Using VASP 6.6.1 at the PBEsol level, we obtained the elastic constant C44 and isotopically pure lattice thermal conductivity at 300 K of 6 crystals of space group R-3m, as listed below.

```
crystal  C44 (GPa)  lattice thermal conductivity at 300 K, single isotopes (W/(m K))
MgSnN2      101.92                                                              17.3
NaScO2       51.38                                                              11.5
CsScSe2      27.55                                                               2.6
Sr2PI        19.33                                                               1.8
RbBiSe2      23.38                                                               1.6
K4ZnAs2       4.39                                                               1.1
```

There is a clear tendency for the isotopically pure lattice thermal conductivity at 300 K to be higher in crystals whose elastic constant C44 is higher. Exceptions do occur. RbBiSe2 has a higher elastic constant C44 than Sr2PI (23.38 GPa against 19.33 GPa), yet its isotopically pure lattice thermal conductivity at 300 K is lower (1.6 W/(m K) against 1.8 W/(m K)). MgSnN2 shows the highest elastic constant C44 in the set, 101.92 GPa, and K4ZnAs2 the lowest, 4.39 GPa.